# Point defects in crystals that contain hafnium: density of states near the Fermi level, substitution energy and change in volume per atom

For 8 point defects in crystals that contain hafnium, the table gives density of states near the Fermi level, substitution energy and change in volume per atom as calculated with LDA in the unnamed code.

```
crystal     crystal structure                                                               defect  DOS within 0.4 eV of the Fermi level (states/eV per atom)  substitution energy (eV)  change in volume (%)
HfTa2C3                  Immm  Si-doped, −1.5% biaxial strain in the (001) plane, cell of 30 atoms                                                      0.277                      4.06                  1.71
HfB2                   P6/mmm                                            W-doped, cell of 24 atoms                                                      0.160                      2.66                 -1.72
Hf4CN2                 I4/mmm                                            S-doped, cell of 35 atoms                                                      0.416                      1.92                  2.58
ZrHf2Ti2N5                R3m                                           Ta-doped, cell of 40 atoms                                                      0.338                      1.55                 -0.66
ZrHfC                  Pmn2_1                                           Ti-doped, cell of 24 atoms                                                      0.666                      0.17                 -1.16
ZrHfAs3Se                Cmm2     P-doped, +3% biaxial strain in the (110) plane, cell of 24 atoms                                                      0.232                      0.00                 -0.30
Hf3TaNb2N6               P3m1                                           Ti-doped, cell of 48 atoms                                                      0.302                     -0.02                 -0.74
HfAl3                  I4/mmm                                           Sc-doped, cell of 40 atoms                                                      0.277                     -0.20                  0.18
```

No clear link between the change in volume per atom and the substitution energy can be seen here. Looking at the substitution energy alone, the range runs from -0.20 eV for Sc-doped HfAl3 to 4.06 eV for Si-doped HfTa2C3.